The table below lists the bulk modulus and lattice parameter a of 9 crystals with the cubic perovskite structure, calculated with PBEsol in the unnamed plane-wave code.

```
crystal  bulk modulus (GPa)  a (Å)
SrVO3                   200   3.81
CsPbF3                   44   4.81
CsHgBr3                  29   5.53
SrZrO3                  165   4.13
RbMnF3                   69   4.22
KNiF3                    85   4.00
PbTiO3                  190   3.92
CsSnI3                   18   6.13
LaAlO3                  208   3.77
```

Of all the crystals listed, CsSnI3 comes out with the largest lattice parameter a (6.13 Å), while LaAlO3 has the smallest (3.77 Å). The lattice parameter a mostly falls as the bulk modulus rises.

SrZrO3 and KNiF3 go against this: SrZrO3 has a bulk modulus of 165 GPa and KNiF3 one of 85 GPa, but the lattice parameter a is 4.13 Å for SrZrO3 and 4.00 Å for KNiF3, so that of SrZrO3 is larger. On average, the lattice parameter a comes to 5.49 Å for the 3 crystals that contain caesium and to 3.98 Å for the remaining ones.